## Calculated effective electron mass and band gap of crystals that contain rubidium

Using GPAW 26.7.0 at the PBE level, I obtained the effective electron mass and band gap for 14 crystals that contain rubidium, as tabulated below. All structures were relaxed with PBEsol prior to the calculations reported here. Unlike the other columns, the mean atomic mass requires no calculation and is derived from the formula alone.

| crystal | mean atomic mass (u) | electron mass (mₑ) | band gap (eV) |
|---|---|---|---|
| Rb2Au2IBr5 (P1) | 109 | 0.139 | 0.3 |
| Rb2Ge2Br3Cl3 (P-4m2) | 66 | 0.095 | 0.4 |
| Rb2Sn2BrCl5 (Cmmm) | 67 | 0.206 | 0.7 |
| CsRbInAgCl6 (F-43m) | 65 | 0.272 | 0.9 |
| CsRbTeSe4 (Cm) | 95 | 0.425 | 0.9 |
| RbBiTe2 (P6_3/mmc) | 137 | 0.151 | 1.0 |
| Rb2PdBr4 (P4/mmm) | 85 | 0.799 | 1.3 |
| RbBa2PCl2 (P-6m2) | 77 | 0.371 | 1.4 |
| Rb2LiRhBr6 (P-3m1) | 76 | 1.028 | 1.4 |
| RbInS2 (I-42d) | 66 | 0.332 | 2.0 |
| RbLiTa2O6 (Pmm2) | 55 | 0.478 | 2.2 |
| Rb4HfSe4 (P-43m) | 93 | 0.384 | 2.6 |
| CsRbSnF6 (P-3m1) | 50 | 0.672 | 5.6 |
| CsRbSnF6 (P3m1) | 50 | 0.662 | 5.6 |

In general, the effective electron mass is larger where the band gap is larger, although the trend is not strict. Compare Rb4HfSe4 and Rb2PdBr4. The band gap of Rb4HfSe4 is larger (2.6 eV against 1.3 eV), but its effective electron mass is smaller (0.384 mₑ against 0.799 mₑ), contrary to the tendency. Calculations of this type leave open whether each crystal can be made. Several of them are known only on paper.